**Electron affinity, surface energy and band gap of films that contain lithium, calculated values**

Listed in this table are 10 films that contain lithium, together with their electron affinity, surface energy and band gap. All values were calculated with PBEsol using VASP.

| crystal | crystal structure | film | electron affinity (eV) | surface energy (J/m²) | band gap (eV) |
|---|---|---|---|---|---|
| LiBeBO3(010) | P-1 | 7.9 Å | 1.567 | 1.34 | 4.539 |
| LiNbO3(11-20) | R-3 | 7.8 Å | 3.304 | 0.98 | 3.722 |
| LiAlO2(11-20) | R-3m | 7.0 Å | 2.385 | 2.25 | 3.278 |
| LiAlH4(110) | P-43m | 14.2 Å | 3.475 | 0.23 | 3.257 |
| Li3Al2GaO6(100) | C2/m | 8.7 Å | 2.660 | 2.09 | 2.425 |
| Li3SbO4(100) | I4/mmm | 6.2 Å | 4.192 | 0.72 | 1.521 |
| NaLiGa2Te4(100) | I-4 | 6.8 Å | 3.768 | 0.32 | 1.354 |
| Li2ZrN2(10-11) | P-3m1 | 7.5 Å | 2.419 | 2.14 | 0.971 |
| LiCrPBr(11-20) | P3m1 | 5.3 Å | 4.403 | 0.76 | 0.292 |
| Li4CuAuSb2(11-20) | R3m | 11.3 Å | 3.431 | 0.56 | 0.218 |

A tendency is apparent: the electron affinity is mostly smaller in those crystals where the surface energy is higher. An exception is found in LiCrPBr(11-20) and LiAlH4(110). The surface energy of LiCrPBr(11-20) is higher (0.76 J/m² against 0.23 J/m²), but its electron affinity, at 4.403 eV, is larger than that of LiAlH4(110), at 3.475 eV.

Li2ZrN2(10-11) and LiBeBO3(010) also run counter to the general trend: with 2.14 J/m² against 1.34 J/m², Li2ZrN2(10-11) has the higher surface energy, while its electron affinity (2.419 eV) is larger than that of LiBeBO3(010) (1.567 eV). The 5 crystals that contain oxygen have a mean surface energy of 1.48 J/m², while the remaining crystals have a mean of 0.80 J/m².